**Computed maximum atomic spin moment and gap between filled and empty levels for point defects in crystals that contain oxygen**

The maximum atomic spin moment and gap between filled and empty levels of 9 point defects in crystals that contain oxygen are listed in the table below. All values were calculated with optB86b-vdW in VASP 6.6.1. Prior to these calculations, the structures were relaxed with r2SCAN.

```
crystal   crystal structure                                     defect  max. spin moment of an atom (μB)  gap between filled and empty levels (eV)
HfTiO4                I-4m2               Hf vacancy, cell of 29 atoms                               1.0                                      0.18
WSnO5                    C2                 In-doped, cell of 28 atoms                               0.6                                      0.02
Ta3NbO10                 Cm                                      10% N                               0.5                                      0.87
YNbO4                  C2/c         Y-on-Nb antisite, cell of 24 atoms                               0.4                                      0.26
CaMoO4               I4_1/a                 Sc-doped, cell of 48 atoms                               0.3                                      0.00
RbReO4               I4_1/a                  W-doped, cell of 48 atoms                               0.2                                      0.07
Al2O3                  R-3c                 Hg-doped, cell of 70 atoms                               0.2                                      0.00
K2PO3F                 Pnma  K vacancy (8-fold site), cell of 27 atoms                               0.1                                      0.00
ZrTi3O8                P2/m  O vacancy (site 2 of 4), cell of 47 atoms                               0.0                                      0.00
```

A broad positive relation between maximum atomic spin moment and gap between filled and empty levels is seen: the crystals with a larger maximum atomic spin moment mostly show a larger gap between filled and empty levels. The tendency does not hold for the Hf vacancy in HfTiO4 and Ta3NbO10 with 10% N. With a maximum atomic spin moment of 1.0 μB, the Hf vacancy in HfTiO4 exceeds Ta3NbO10 with 10% N (0.5 μB), but its gap between filled and empty levels, 0.18 eV, is smaller than that of Ta3NbO10 with 10% N, 0.87 eV.